## Calculated band gaps of crystals of space group R3 that contain oxygen

For 18 crystals of space group R3 that contain oxygen, the band gaps were calculated with revPBE. The calculations were run in Quantum ESPRESSO 7.5, and the results are collected in the table below. The geometries used here come from an earlier relaxation with PBE. The mean atomic mass requires no calculation of the crystal. It is fixed by the composition.

```json
[
  {"crystal": "Na2NbSbO6", "mean atomic mass (u)": 36, "band gap (eV)": 2.8},
  {"crystal": "LuAl2GaO6", "mean atomic mass (u)": 39, "band gap (eV)": 3.9},
  {"crystal": "LaY2ScO6", "mean atomic mass (u)": 46, "band gap (eV)": 4.4},
  {"crystal": "Ti2NiCuO6", "mean atomic mass (u)": 31, "band gap (eV)": 0.0},
  {"crystal": "Mn3CrO6", "mean atomic mass (u)": 31, "band gap (eV)": 0.0},
  {"crystal": "Sc2AlGaO6", "mean atomic mass (u)": 28, "band gap (eV)": 4.6},
  {"crystal": "TiFe2BiO6", "mean atomic mass (u)": 46, "band gap (eV)": 0.0},
  {"crystal": "Na2TiWO6", "mean atomic mass (u)": 37, "band gap (eV)": 2.3},
  {"crystal": "LaScBi2O6", "mean atomic mass (u)": 70, "band gap (eV)": 3.1},
  {"crystal": "ScAlGaInO6", "mean atomic mass (u)": 35, "band gap (eV)": 3.2},
  {"crystal": "AlGaIn2O6", "mean atomic mass (u)": 42, "band gap (eV)": 2.1},
  {"crystal": "ScAl2GaO6", "mean atomic mass (u)": 26, "band gap (eV)": 4.3},
  {"crystal": "CrFe3O6", "mean atomic mass (u)": 32, "band gap (eV)": 0.4},
  {"crystal": "Al2GaInO6", "mean atomic mass (u)": 33, "band gap (eV)": 3.1},
  {"crystal": "Ti2CoNiO6", "mean atomic mass (u)": 31, "band gap (eV)": 0.3},
  {"crystal": "MgCdSn2O6", "mean atomic mass (u)": 47, "band gap (eV)": 1.7},
  {"crystal": "Ti2FeNiO6", "mean atomic mass (u)": 31, "band gap (eV)": 0.0},
  {"crystal": "V3CrO6", "mean atomic mass (u)": 30, "band gap (eV)": 0.0}
]
```

No clear trend connects the mean atomic mass with the band gap here. The 5 crystals that contain scandium have a mean band gap of 3.9 eV. For the others, the mean is 1.3 eV.